## Table of degree of spin polarisation near the Fermi level, density of states near the Fermi level and maximum atomic spin moment for crystals that contain oxygen

Below are 8 crystals that contain oxygen with their degree of spin polarisation near the Fermi level, density of states near the Fermi level and maximum atomic spin moment. All values are calculated, with MS2 in VASP. For the structures I relied on a prior relaxation with PBEsol.

| crystal | degree of spin polarisation (%) | DOS within 0.2 eV of the Fermi level (states/eV per atom) | max. spin moment of an atom (μB) |
|---|---|---|---|
| CoHgSeO (P3m1) | 16 | 0.52 | 2.12 |
| MnGa2SiO6 (P-6m2) | 21 | 0.09 | 4.20 |
| VCuTeO (P4/nmm) | 68 | 0.27 | 1.97 |
| ZrRuPb2O6 (Amm2) | 87 | 0.20 | 1.35 |
| LaVO3 (cubic perovskite) | 100 | 0.56 | 1.71 |
| LaFeO3 (cubic perovskite) | 100 | 0.73 | 0.85 |
| TiVO4 (Cmmm) | 100 | 0.52 | 1.01 |
| La2AlFeO6 (I4/m) | 100 | 0.49 | 0.84 |

For the crystals that contain lanthanum, 3 in all, the degree of spin polarisation near the Fermi level averages 100 %, while the others average 58 %. Crystals with a larger maximum atomic spin moment mostly have a lower degree of spin polarisation near the Fermi level. I note MnGa2SiO6 and CoHgSeO as one departure from the rule. The maximum atomic spin moment of MnGa2SiO6 (4.20 μB) is larger than that of CoHgSeO (2.12 μB), and still its degree of spin polarisation near the Fermi level, 21 %, is higher than 16 %.